# Survey of crystals of space group Fmm2 that contain gallium with respect to band gap, volume per atom, density and formation energy

This section reports calculated band gap, volume per atom, density and formation energy for 9 crystals of space group Fmm2 that contain gallium. All values were obtained with r2SCAN as implemented in VASP 6.6.1.

| crystal | band gap (eV) | volume per atom (Å³) | density (g/cm³) | formation energy (eV/atom) |
|---|---|---|---|---|
| Zr4Hf8Al3Ga | 0.000 | 20.78 | 9.7 | -0.159 |
| Zr4Hf8AlGa3 | 0.000 | 20.62 | 10.2 | -0.166 |
| Ga2In2Te3Se | 0.473 | 30.18 | 5.7 | -0.295 |
| Ga6Cu2As3PTe4 | 0.431 | 24.61 | 5.5 | -0.389 |
| Ga6Cu2AsP3Te4 | 0.534 | 23.90 | 5.3 | -0.391 |
| GaAgHg2Se2S2 | 0.300 | 25.43 | 6.5 | -0.396 |
| ZrHf3Ga2 | 0.000 | 19.69 | 10.8 | -0.483 |
| Zr3HfGa2 | 0.000 | 20.12 | 8.1 | -0.519 |
| Sc4AlGaIn2N8 | 1.839 | 11.20 | 5.7 | -1.210 |

A higher density mostly goes together with a smaller band gap in this table. One departure from the trend concerns Sc4AlGaIn2N8 and Ga6Cu2As3PTe4. With a density of 5.7 g/cm³, Sc4AlGaIn2N8 lies above Ga6Cu2As3PTe4 at 5.5 g/cm³, but its band gap, 1.839 eV, is larger than that of Ga6Cu2As3PTe4, 0.431 eV. The mean band gap is 0.000 eV for the 4 crystals that contain zirconium and 0.715 eV for all other crystals in the table.